Change in volume per atom and distance to the site's neighbours for a set of point defects in crystals that contain tin

For 16 point defects in crystals that contain tin, the table gives the change in volume per atom and distance to the site's neighbours as calculated with PBE. The calculations were run in CP2K.

```
crystal     crystal structure                      defect  change in volume (%)  mean distance to neighbours (Å)
SnPbSe2                  R-3m  Ga-doped, cell of 28 atoms                  -1.8                            3.008
SnPbTeS                   R3m  In-doped, cell of 28 atoms                  -2.6                            2.995
CaSnO3       cubic perovskite  Sr-doped, cell of 40 atoms                   0.5                            2.915
Ge2SnTe2Se               P3m1  Cl-doped, cell of 24 atoms                  -0.8                            2.863
CuAuSn2                  P3m1                    11.1% Li                  -0.6                            2.844
HfSn3S8                  R-3m                    6.25% Cl                   1.4                            2.820
GeSnTeS                   R3m                     14.3% P                  -0.6                            2.816
Sn4Se3S5                  R3m                      25% Sb                  -0.1                            2.736
ZnSnSb2                 I-42d                      25% Ag                   1.0                            2.735
Si7Sn5                     Cm                    14.3% As                   2.0                            2.733
HfSnSe2S2                  C2  Sb-doped, cell of 30 atoms                   0.9                            2.598
GeSn              zinc blende  Al-doped, cell of 32 atoms                  -1.5                            2.535
SiSn                     Pmma                    12.5% Ga                   0.6                            2.533
Hf2SnC               P6_3/mmc                     6.25% Y                   1.6                            2.431
Si3Ge2SnC2                R3m                       25% P                   7.0                            2.298
SnC               zinc blende                       25% N                   1.9                            2.249
```

Looking down the columns, the crystals with the larger change in volume per atom usually have the smaller distance to the site's neighbours. This does not hold for HfSn3S8 with 6.25% Cl and Al-doped GeSn. Although HfSn3S8 with 6.25% Cl has a larger change in volume per atom, 1.4 % against -1.5 %, its distance to the site's neighbours of 2.820 Å is larger than the 2.535 Å of Al-doped GeSn. Of Si7Sn5 with 14.3% As and SiSn with 12.5% Ga, Si7Sn5 with 14.3% As has the larger change in volume per atom, 2.0 % to 0.6 %, and still its distance to the site's neighbours (2.733 Å) is larger than that of SiSn with 12.5% Ga (2.533 Å). So this pair breaks the tendency too. For the 3 crystals that contain carbon, the average change in volume per atom is 3.5 %. For all the others it is -0.1 %. Si3Ge2SnC2 with 25% P has the largest change in volume per atom in the table, 7.0 %, and In-doped SnPbTeS the smallest, -2.6 %.